The table lists the band gap, density, volume per atom and net spin moment per atom of 6 crystals that contain lanthanum. All values were calculated with PBE+D3(BJ) in VASP.

| crystal | structure | band gap (eV) | density (g/cm³) | volume per atom (Å³) | net moment per atom (μB) |
|---|---|---|---|---|---|
| LaNdBr4 | C2/m | 0.000 | 5.8 | 28.5 | 0.7 |
| LaCeTe6 | Amm2 | 0.000 | 7.1 | 30.4 | 0.1 |
| LaVTe4 | P2/m | 0.000 | 6.3 | 30.5 | 0.2 |
| LaCeTeI2 | R3m | 0.000 | 6.0 | 36.4 | 0.2 |
| LaVSe4 | P2/m | 0.000 | 5.7 | 24.4 | 0.3 |
| LaVS4 | P2/m | 0.000 | 4.5 | 19.4 | 0.3 |

The volume per atom ranges from 19.4 Å³ for LaVS4 to 36.4 Å³ for LaCeTeI2. Density and volume per atom mostly rise together. A higher density usually comes with a larger volume per atom. LaCeTe6 and LaCeTeI2 go against this trend. The density of LaCeTe6 is higher (7.1 g/cm³ against 6.0 g/cm³). Yet its volume per atom is smaller: 30.4 Å³ against 36.4 Å³. Mean atomic mass in u, divided by volume per atom in Å³, and multiplied by 1.6605, gives the density in g/cm³.